We calculated the mean nearest-neighbour distance and lattice parameter c of 7 crystals of space group P-4m2 that contain arsenic with rSCAN, using GPAW, and collect the results here. Unlike the other columns, the mean atomic mass is taken from the formula rather than calculated.

\begin{tabular}{lrrr}
\hline
crystal & mean nearest-neighbour distance (Å) & c (Å) & mean atomic mass (u) \\
\hline
In2SbAs & 2.71 & 6.33 & 107 \\
In2AsP & 2.58 & 5.99 & 84 \\
Al2SbAs & 2.54 & 5.93 & 63 \\
Ga2SbAs & 2.53 & 5.90 & 84 \\
GaAlAs2 & 2.46 & 5.67 & 62 \\
Ga2AsP & 2.40 & 5.58 & 61 \\
Al2AsP & 2.40 & 5.57 & 40 \\
\hline
\end{tabular}

The lattice parameter c and the mean nearest-neighbour distance tend to move in the same direction here, so crystals with a larger lattice parameter c generally have a larger mean nearest-neighbour distance.